## Formation energy and maximum atomic spin moment of crystals that contain lanthanum

Calculated formation energy and maximum atomic spin moment for 18 crystals that contain lanthanum. Method: PBE+U. Code: VASP 6.6.1.

```
crystal       structure  formation energy (eV/atom)  max. spin moment of an atom (μB)
SrLaFe3O7          Cmm2                      -2.428                               4.2
Na2La2V3O10      I4/mmm                      -2.885                               1.0
La3TiFe5O14        P321                      -2.665                               4.2
LaMnGe2O7          Cmme                      -2.538                               3.9
Ba2La2V4O11        Cmmm                      -3.023                               1.9
La3VO7             Cmcm                      -3.464                               0.0
La2Cr2GeO9         C2/m                      -2.761                               2.5
La5CoRe3O16         P-1                      -2.957                               2.6
La4Ni3O10        I4/mmm                      -2.717                               1.6
LaGd2Ni4P4         Immm                      -1.110                               6.9
La3FePbO8          Cmcm                      -2.851                               4.2
La2V2O7          I4_1/a                      -3.172                               1.1
Sr2La2V4O11          P1                      -3.012                               1.8
Sr2La2Cr4O11       Cmmm                      -2.909                               2.9
La4TiCr2O12         R-3                      -3.278                               2.0
LaCoF6         P4_2/mcm                      -3.310                               3.3
SrLaMn3O7          P2_1                      -2.560                               3.9
CaLaV3O7           P2_1                      -2.860                               1.9
```

Formation energy and maximum atomic spin moment tend to rise together here. There are exceptions. Not all pairs follow. For La4Ni3O10, formation energy is -2.717 eV/atom and maximum atomic spin moment is 1.6 μB. For LaCoF6, formation energy is -3.310 eV/atom and maximum atomic spin moment is 3.3 μB. So the higher formation energy comes with the smaller maximum atomic spin moment here. Another exception: Na2La2V3O10 against La4TiCr2O12. The formation energy of Na2La2V3O10 is higher, -2.885 eV/atom against -3.278 eV/atom. Its maximum atomic spin moment is still smaller, 1.0 μB against 2.0 μB. Maximum atomic spin moment runs from 0.0 μB for La3VO7 up to 6.9 μB for LaGd2Ni4P4. Na2La2V3O10 and La3FePbO8 barely differ in formation energy (-2.885 eV/atom, -2.851 eV/atom). In maximum atomic spin moment they are well apart (1.0 μB, 4.2 μB). Split the table. The 6 crystals that contain vanadium have a mean maximum atomic spin moment of 1.3 μB. The remaining ones have 3.5 μB. Whether each of these crystals can be made is open. These calculations don't answer it, and some crystals exist only on paper.